Computed values of density and volume per atom: crystals that contain zinc

The table lists density and volume per atom for 10 crystals that contain zinc, calculated with PBE in the unnamed code. The mean atomic mass derives from the composition alone and was not part of the calculations.

| crystal | density (g/cm³) | mean atomic mass (u) | volume per atom (Å³) |
|---|---|---|---|
| ZnAu (WC type) | 13.08 | 131.2 | 16.65 |
| Zn2Se (I4_1/amd) | 6.12 | 69.9 | 18.96 |
| Zn4SeS3 (P-43m) | 4.32 | 54.6 | 20.97 |
| Zn5CdS6 (P31m) | 4.15 | 52.6 | 21.05 |
| ZnSe5 (P6/mmm) | 5.99 | 76.7 | 21.26 |
| ZnCd3Se2S2 (Pmn2_1) | 4.95 | 78.1 | 26.19 |
| ZnBe2Te5 (P3m1) | 5.53 | 90.2 | 27.10 |
| Zn3BeTe4 (I-42m) | 5.38 | 89.4 | 27.63 |
| Sr3Zn2H (P4/mmm) | 2.83 | 65.8 | 38.64 |
| Cs2Zn (P6/mmm) | 2.73 | 110.4 | 67.04 |

- Of all entries, ZnAu has the highest density, 13.08 g/cm³, and Cs2Zn the lowest density, 2.73 g/cm³.
- Where the density is higher, the volume per atom is mostly smaller.
- An exception is ZnBe2Te5: its density is higher than that of Zn4SeS3 (5.53 g/cm³ against 4.32 g/cm³), but its volume per atom is larger (27.10 Å³ against 20.97 Å³).
- For ZnBe2Te5 the mean atomic mass is 90.2 u, for Zn4SeS3 it is 54.6 u. This difference outweighs the larger volume per atom of ZnBe2Te5 and makes ZnBe2Te5 the denser crystal.